Below are the distance to the site's neighbours and change in volume per atom for 21 point defects in crystals that contain silicon. All values were calculated with PBEsol using VASP 6.6.1.

<table>
<tr><th>crystal</th><th>crystal structure</th><th>defect</th><th>mean distance to neighbours (Å)</th><th>change in volume (%)</th></tr>
<tr><td>SiO2</td><td>P1</td><td>6.25% N</td><td>1.6879</td><td>0.8</td></tr>
<tr><td>Si3SnC4</td><td>P3m1</td><td>25% N</td><td>1.9002</td><td>-1.0</td></tr>
<tr><td>SiGe3O8</td><td>R-3</td><td>Ga-doped, cell of 24 atoms</td><td>1.9973</td><td>1.0</td></tr>
<tr><td>Si5SnC6</td><td>Cm</td><td>8.33% B</td><td>2.0078</td><td>1.5</td></tr>
<tr><td>Si2Ge3SnN8</td><td>R3m</td><td>Al-doped, cell of 28 atoms</td><td>2.0112</td><td>1.1</td></tr>
<tr><td>Si5Ge2C3</td><td>C2</td><td>20% Al</td><td>2.0763</td><td>0.0</td></tr>
<tr><td>ZrBeSi</td><td>P6_3/mmc</td><td>Al-doped, cell of 24 atoms</td><td>2.2084</td><td>1.1</td></tr>
<tr><td>SiGeSn</td><td>P3m1</td><td>B-doped, cell of 36 atoms</td><td>2.2102</td><td>-2.8</td></tr>
<tr><td>Si4GeC3</td><td>P-43m</td><td>Sb-doped, cell of 32 atoms</td><td>2.2444</td><td>2.4</td></tr>
<tr><td>TaSiC2</td><td>P3m1</td><td>12.5% P</td><td>2.2716</td><td>5.0</td></tr>
<tr><td>SiGe2</td><td>P3m1</td><td>25% Ga</td><td>2.4493</td><td>1.3</td></tr>
<tr><td>Ni7Si4</td><td>P-6m2</td><td>8.33% Ga</td><td>2.4697</td><td>0.8</td></tr>
<tr><td>Si2Sn</td><td>P3m1</td><td>12.5% Sb</td><td>2.6012</td><td>0.0</td></tr>
<tr><td>Si</td><td>R-3</td><td>Sb-doped, cell of 32 atoms</td><td>2.6184</td><td>2.1</td></tr>
<tr><td>WSiGe</td><td>P4/mmm</td><td>12.5% Zn</td><td>2.6649</td><td>0.5</td></tr>
<tr><td>NaSi</td><td>C2/c</td><td>Sb-doped, cell of 32 atoms</td><td>2.7110</td><td>2.3</td></tr>
<tr><td>TaNbSi4</td><td>P2</td><td>Hf-doped, cell of 36 atoms</td><td>2.7192</td><td>0.7</td></tr>
<tr><td>Ti4AlSi3</td><td>I4/mmm</td><td>25% Ta</td><td>2.7518</td><td>2.2</td></tr>
<tr><td>KLaSiS4</td><td>P2_1/m</td><td>Y-doped, cell of 28 atoms</td><td>2.7804</td><td>-0.9</td></tr>
<tr><td>Li2Si</td><td>R-3m</td><td>25% Ag</td><td>2.8256</td><td>0.2</td></tr>
<tr><td>LaRu3Si2</td><td>P6/mmm</td><td>Ba-doped, cell of 36 atoms</td><td>3.4165</td><td>1.2</td></tr>
</table>

In this table, no clear link between the distance to the site's neighbours and the change in volume per atom can be seen. With almost equal distance to the site's neighbours, 2.2102 Å for B-doped SiGeSn and 2.2444 Å for Sb-doped Si4GeC3, the two crystals still differ clearly in change in volume per atom, -2.8 % against 2.4 %. Looking at the distance to the site's neighbours column, the largest value belongs to Ba-doped LaRu3Si2 (3.4165 Å) and the smallest to SiO2 with 6.25% N (1.6879 Å). For the 5 crystals that contain carbon, the distance to the site's neighbours averages 2.1001 Å. The other crystals average 2.5077 Å.